### Results for crystals of space group P4/mmm: minimum direct gap and effective electron mass

This table holds the calculated minimum direct gap and effective electron mass of 8 crystals of space group P4/mmm. The calculations were done in Quantum ESPRESSO at the r2SCAN level. Before these calculations, all structures were relaxed with PBE. The column with the mean atomic mass needs no calculation, since the formula alone determines it.

| crystal | mean atomic mass (u) | minimum direct gap (eV) | electron mass (mₑ) |
|---|---|---|---|
| NaLiCl2 | 25.2 | 6.2 | 0.43 |
| BaCaZr2O6 | 45.6 | 4.1 | 0.53 |
| BaSrZr2O6 | 50.3 | 4.1 | 0.52 |
| BaCdF4 | 54.3 | 4.5 | 0.52 |
| K2IBr | 71.2 | 4.0 | 0.34 |
| CsRbCl2 | 72.3 | 5.6 | 0.37 |
| RbKIBr | 82.8 | 4.5 | 0.37 |
| Cs2IBr | 118.2 | 4.4 | 0.32 |

Looking at the effective electron mass column, the values range from 0.32 mₑ for Cs2IBr up to 0.53 mₑ for BaCaZr2O6. The effective electron mass and the mean atomic mass tend to move in opposite directions: where the effective electron mass is larger, the mean atomic mass is usually lower. BaSrZr2O6 and NaLiCl2 go against this tendency. With an effective electron mass of 0.52 mₑ, BaSrZr2O6 is above NaLiCl2 (0.43 mₑ), while the mean atomic mass of BaSrZr2O6, 50.3 u, is higher than that of NaLiCl2, 25.2 u. Among the entries, 3 crystals contain barium. Their effective electron mass averages 0.52 mₑ, and that of the other crystals 0.37 mₑ.